# Net spin moments per atom of crystals that contain gadolinium

In this section we look at 7 crystals that contain gadolinium, whose net spin moments per atom were calculated with PBE+U in ABINIT 10.8.3 and are given in the table below. The starting point for these calculations was a set of structures already relaxed with PBEsol. We should add that the mean atomic mass does not come from the calculations, since it is fixed by the chemical formula alone.

| crystal | structure | mean atomic mass (u) | net moment per atom (μB) |
|---|---|---|---|
| GdN | rock salt | 86 | 3.500 |
| LaGdP2O8 | I-4m2 | 41 | 0.583 |
| GdRh3B | Pm-3m | 95 | 1.376 |
| Gd2SeO2 | P-3m1 | 85 | 2.800 |
| GdAg3B | Pm-3m | 98 | 1.501 |
| GdIn | CsCl type | 136 | 3.631 |
| LaGdAs2O8 | I-4m2 | 48 | 0.583 |

Among the crystals, 3 contain oxygen. Their net spin moment per atom averages 1.322 μB, and that of the others averages 2.502 μB. We can see a general tendency here: where the mean atomic mass is higher, the net spin moment per atom is mostly larger as well. The tendency does not hold for GdRh3B and Gd2SeO2. With a higher mean atomic mass (95 u against 85 u), GdRh3B still has a smaller net spin moment per atom (1.376 μB against 2.800 μB).